# Survey of effective electron mass and effective hole mass in crystals of 5 elements

The table lists the effective electron mass and effective hole mass of 10 crystals of 5 elements, calculated with r2SCAN in GPAW 26.7.0. The mean atomic mass follows directly from each formula and is not a calculated quantity.

```
crystal               electron mass (mₑ)  hole mass (mₑ)  mean atomic mass (u)
MgZn2CdSi2O8 (C2/m)                0.334             1.1                 32.26
Mg2Cd2HgTe2Se3 (P1)                0.140             0.3                 96.61
ZrSi3GeSnN8 (R3m)                  0.225             0.5                 34.21
K2SnI4BrCl (I4mm)                  0.291             0.9                 91.10
Mg2ZnCd2Se2S3 (Cm)                 0.198             0.7                 59.29
Mg2BeCd2HgTe6 (Pm)                 0.147             0.3                104.05
Mg2Zn3Cd2HgTe8 (Cm)                0.121             0.3                105.69
MgZnHg6Se2S6 (Cm)                  0.064             0.2                102.72
CsKNaAlH6 (F-43m)                  0.398             1.1                 22.80
Sr4AlGa3Si4H4 (P3m1)               0.277             0.8                 43.94
```

A larger effective electron mass generally goes with a larger effective hole mass. Compare ZrSi3GeSnN8 and Mg2ZnCd2Se2S3. The effective electron mass is larger for ZrSi3GeSnN8 (0.225 mₑ) than for Mg2ZnCd2Se2S3 (0.198 mₑ), while the effective hole mass is smaller for ZrSi3GeSnN8 (0.5 mₑ) than for Mg2ZnCd2Se2S3 (0.7 mₑ). For the 4 entries that contain mercury, the mean effective hole mass comes to 0.3 mₑ. For the rest it is 0.9 mₑ.